**Crystals of three elements, calculated band gaps**

For 12 crystals of three elements, the band gaps were calculated at the G0W0@PBE level in VASP. The results are tabulated below. All calculations used structures previously relaxed at the PBEsol level. The mean atomic mass column was taken from the formula, not from the calculations.

| crystal | mean atomic mass (u) | band gap (eV) |
|---|---|---|
| AlInO3 (Imma) | 37.96 | 3.4 |
| CdCO3 (R-3c) | 34.48 | 4.9 |
| K2GeF6 (P-3m1) | 29.42 | 10.5 |
| ZrHfO4 (R-3m) | 55.62 | 5.0 |
| NaIO4 (I4_1/a) | 35.65 | 4.2 |
| CsKCl2 (R-3m) | 60.73 | 7.7 |
| BaInAs (P3m1) | 109.02 | 0.9 |
| Hf2SnO6 (P-3m1) | 63.52 | 3.9 |
| TiGeO3 (P4mm) | 33.70 | 3.0 |
| In2AsP (Cm) | 83.88 | 0.7 |
| ScAl3O6 (R3) | 22.19 | 8.0 |
| Ge2TeSe (R-3m) | 87.96 | 0.2 |

As a rule, where the mean atomic mass was higher, the band gap was smaller. CsKCl2 and TiGeO3 went against this trend. CsKCl2 had the higher mean atomic mass of the two (60.73 u against 33.70 u), yet its band gap was larger: 7.7 eV against 3.0 eV.

The largest band gap in the table belonged to K2GeF6, at 10.5 eV, and the smallest to Ge2TeSe, at 0.2 eV. Of the entries, 3 contain indium. Their mean band gap was 1.7 eV, against 5.3 eV for the others.